### Computed band gaps across crystals of space group C2/c

For 7 crystals of space group C2/c, I calculated band gaps with HSE06 in the unnamed code, and the table collects them. The crystal structures had been relaxed with PBEsol before these calculations. The column for mean atomic mass doesn't depend on the calculations at all, only on the formula.

| crystal | mean atomic mass (u) | band gap (eV) |
|---|---|---|
| Mn5B2 | 42.33 | 0.00 |
| Cr2F5 | 28.43 | 2.45 |
| YTaO4 | 55.64 | 5.13 |
| Sc3GaN4 | 32.58 | 1.82 |
| LaNbSe4 | 91.28 | 0.33 |
| LaNbO4 | 49.30 | 5.17 |
| Ce3ZrO8 | 53.30 | 3.56 |

The largest band gap in the table belongs to LaNbO4 at 5.17 eV, and the smallest to Mn5B2 at 0.00 eV. In this table, band gap and mean atomic mass don't appear to be related in any clear way. If you take the 3 crystals that contain oxygen, their band gap averages 4.62 eV, while the rest come to 1.15 eV.